# Crystals of two elements: band gaps

For 16 crystals of two elements, this entry gives band gaps as obtained from r2SCAN calculations in GPAW. All structures were first relaxed with r2SCAN+D3(BJ). Unlike the other columns, the mean atomic mass requires no calculation beyond the formula.

| crystal | band gap (eV) | mean atomic mass (u) |
|---|---|---|
| BiI (C2/m) | 0.971 | 167.9 |
| Bi2Te3 (R-3m) | 0.665 | 160.2 |
| HgSe (P3_221) | 1.124 | 139.8 |
| SnTe2 (R-3m) | 0.000 | 124.6 |
| RuSe2 (P6_3/mmc) | 0.000 | 86.3 |
| GaSe (P6_3/mmc) | 1.477 | 74.3 |
| ZnSe (NiAs type) | 0.000 | 72.2 |
| SiBr3 (C2/m) | 4.524 | 66.9 |
| CdCl2 (R-3m) | 4.105 | 61.1 |
| SnS2 (R-3m) | 1.399 | 60.9 |
| SnCl4 (P2/c) | 2.909 | 52.1 |
| MgSe (rock salt) | 2.527 | 51.6 |
| GaS (P6_3/mmc) | 1.898 | 50.9 |
| TiCl4 (P2/c) | 2.693 | 37.9 |
| MoO3 (Ama2) | 2.469 | 36.0 |
| HCl (I4mm) | 5.940 | 18.2 |

Close in mean atomic mass at 61.1 u and 60.9 u, CdCl2 and SnS2 stand well apart in band gap, at 4.105 eV and 1.399 eV. In most cases, a crystal whose mean atomic mass is higher has a smaller band gap. Against the trend, SiBr3 combines a higher mean atomic mass than GaS (66.9 u versus 50.9 u) with a larger band gap (4.524 eV versus 1.898 eV).